Here you find 15 crystals of space group P6/mmm that contain silicon with their formation energy and lattice parameter a, each calculated with PBEsol in GPAW.

| crystal | formation energy (eV/atom) | a (Å) |
|---|---|---|
| LaIr3SiGe | −0.807 | 5.60 |
| BaSi2 | −0.399 | 4.11 |
| LaCo3Si2 | −0.655 | 5.29 |
| LaIr3Si2 | −0.931 | 5.59 |
| ZrNi6Si6 | −0.657 | 4.90 |
| BaLaSi4 | −0.539 | 4.12 |
| CoSi2 | 0.237 | 4.13 |
| YRu3Si2 | −0.659 | 5.49 |
| VCo6Si6 | −0.566 | 4.80 |
| CoSi | −0.515 | 4.79 |
| HfCo6Si6 | −0.662 | 4.85 |
| LaPd2Si3 | −0.705 | 5.35 |
| NbSi2 | −0.186 | 4.36 |
| ZrCo6Si6 | −0.679 | 4.86 |
| CaSi2 | −0.357 | 4.06 |

In general, a larger lattice parameter a goes with a lower formation energy in this table. LaCo3Si2 and HfCo6Si6 go against the tendency. The lattice parameter a of LaCo3Si2 is larger (5.29 Å, compared with 4.85 Å), and still its formation energy is higher: −0.655 eV/atom compared with −0.662 eV/atom.

The formation energy is highest for CoSi2, at 0.237 eV/atom, and lowest for LaIr3Si2, at −0.931 eV/atom. A similar lattice parameter a does not guarantee a similar formation energy: BaSi2 and CoSi2 have 4.11 Å and 4.13 Å, but −0.399 eV/atom and 0.237 eV/atom. If you average the formation energy over the 5 crystals that contain lanthanum, you get −0.727 eV/atom. For the remaining crystals you get −0.444 eV/atom.